Calculated minimum direct gap, ionisation energy and electron affinity of films with (010) faces

Listed below are the minimum direct gap, ionisation energy and electron affinity of 7 films with (010) faces. All values were obtained from PBE+D3 calculations in GPAW. Structural relaxation was carried out beforehand with PBE.

| crystal | crystal structure | film | minimum direct gap (eV) | ionisation energy (eV) | electron affinity (eV) |
|---|---|---|---|---|---|
| Ge2N2O(010) | Cmc2_1 | 11.7 Å | 1.73 | 6.6 | 4.89 |
| Al6As5P(010) | Cm | 12.1 Å | 1.56 | 5.4 | 4.31 |
| BaSeS(010) | Cc | 9.9 Å | 1.25 | 4.4 | 3.12 |
| Ga2Te3(010) | Cc | 12.9 Å | 0.95 | 4.6 | 4.05 |
| CuAgGeSe3(010) | Cm | 8.2 Å | 0.56 | 5.1 | 4.53 |
| ZnBe3O4(010) | Amm2 | 6.8 Å | 0.50 | 4.3 | 3.81 |
| AlGa2As2N(010) | Imm2 | 7.7 Å | 0.18 | 4.4 | 4.25 |

Among the listed crystals, the minimum direct gap is largest for Ge2N2O(010) (1.73 eV) and smallest for AlGa2As2N(010) (0.18 eV). The minimum direct gap tends to increase with the ionisation energy: crystals whose ionisation energy is higher mostly have a larger minimum direct gap. One deviation concerns CuAgGeSe3(010) and BaSeS(010): with 5.1 eV against 4.4 eV, CuAgGeSe3(010) has the higher ionisation energy, yet its minimum direct gap, 0.56 eV, is smaller than the 1.25 eV of BaSeS(010).